## Band gaps of crystals of space group P2_1/c, calculated values

Using VASP at the rev-vdW-DF2 level, I obtained the band gaps of 6 crystals of space group P2_1/c, as listed below. The geometries come from a prior relaxation with r2SCAN. I obtained the mean atomic mass from the formula of each crystal, not from the calculations.

| crystal | band gap (eV) | mean atomic mass (u) |
|---|---|---|
| HfTiSi2 | 0.00 | 70.63 |
| ZrSe2 | 0.35 | 83.06 |
| RhP2 | 0.40 | 54.95 |
| ZrS2 | 0.70 | 51.78 |
| SrSnS2 | 1.29 | 67.61 |
| SiGeO4 | 3.17 | 27.45 |

Crystals with a larger band gap mostly have a lower mean atomic mass. One counterexample is ZrSe2 compared with HfTiSi2. Its band gap is larger (0.35 eV versus 0.00 eV), while its mean atomic mass is higher (83.06 u versus 70.63 u).